For 9 crystals of space group C222_1, the following table gives the band gaps as calculated with SCAN in VASP 6.6.1. The atomic positions and cell shapes were relaxed in advance, using r2SCAN. The mean atomic mass is fixed by the formula, so it is not a calculated result like the rest.

| crystal | band gap (eV) | mean atomic mass (u) |
|---|---|---|
| AlGa2Sb2As | 0.504 | 81 |
| AlGa2AsP2 | 1.742 | 51 |
| K4ZnBi2 | 0.679 | 91 |
| SiO2 | 6.239 | 20 |
| In3As2P | 0.214 | 88 |
| AlPO4 | 6.230 | 20 |
| AlGa2AsN2 | 1.242 | 45 |
| SnPbF4 | 3.467 | 67 |
| SiGeO4 | 5.112 | 27 |

The band gap ranges from 0.214 eV for In3As2P up to 6.239 eV for SiO2. A larger band gap mostly goes with a lower mean atomic mass in this table, although the trend is not strict. SnPbF4 goes against this: its band gap is larger than that of AlGa2AsN2 (3.467 eV against 1.242 eV), yet its mean atomic mass is higher (67 u against 45 u). The mean band gap is 5.860 eV among the 3 crystals that contain oxygen, compared with 1.308 eV among the rest.